# Computed outward shift of the neighbours and maximum shift of a host atom: point defects in crystals that contain arsenic

Below are outward shift of the neighbours and maximum shift of a host atom of 17 point defects in crystals that contain arsenic, all computed with r2SCAN using GPAW.

```
crystal      crystal structure                                                defect  mean outward shift of neighbours (Å)  max. shift of a host atom (Å)
Al8As5P3                    Pm            As vacancy (site 2 of 5), cell of 31 atoms                                  -0.2                           0.33
B2AsP                    P-4m2                           B vacancy, cell of 31 atoms                                   0.0                           0.09
GaAs               zinc blende                          As vacancy, cell of 31 atoms                                  -0.2                           0.21
Al2GaBAs4                   Pm                          Ga vacancy, cell of 31 atoms                                  -0.2                           0.35
Al3SbAsP                  P3m1                   Al-on-Sb antisite, cell of 24 atoms                                   0.0                           0.11
Al6As5P                     Pm     As-on-Al antisite (site 5 of 6), cell of 24 atoms                                   0.1                           0.15
Al2SbAs                    R3m  Al vacancy (next to 1 As and 3 Sb), cell of 27 atoms                                  -0.3                           0.35
CaBe2As2                 P-3m1                          As vacancy, cell of 44 atoms                                   0.0                           0.26
GeAsSe                       –                   As vacancy, sheet, cell of 23 atoms                                   0.0                           0.85
LiMgAs            half-Heusler                   Mg-on-Li antisite, cell of 24 atoms                                   0.0                           0.06
In2AsP                     R3m                    In-on-P antisite, cell of 28 atoms                                   0.2                           0.21
Al3As2P                  I-4m2                           P vacancy, cell of 29 atoms                                  -0.2                           0.18
AlGa4As5                    Cm     As-on-Ga antisite (site 4 of 4), cell of 30 atoms                                   0.1                           0.18
Ga2InAs3                    Pm     Ga-on-As antisite (site 3 of 6), cell of 24 atoms                                   0.0                           0.07
Al3Ga3SbAs5                 Cm     Sb-on-Al antisite (site 2 of 3), cell of 24 atoms                                   0.3                           0.94
Al3AsP2                   Imm2   Al vacancy (next to 2 As and 2 P), cell of 29 atoms                                  -0.1                           0.26
AlGa5As6                    Pm            As vacancy (site 4 of 6), cell of 23 atoms                                  -0.1                           0.47
```

The maximum shift of a host atom spans from 0.06 Å for the Mg-on-Li antisite in LiMgAs to 0.94 Å for the Sb-on-Al antisite in Al3Ga3SbAs5. No clear link between the outward shift of the neighbours and the maximum shift of a host atom appears here.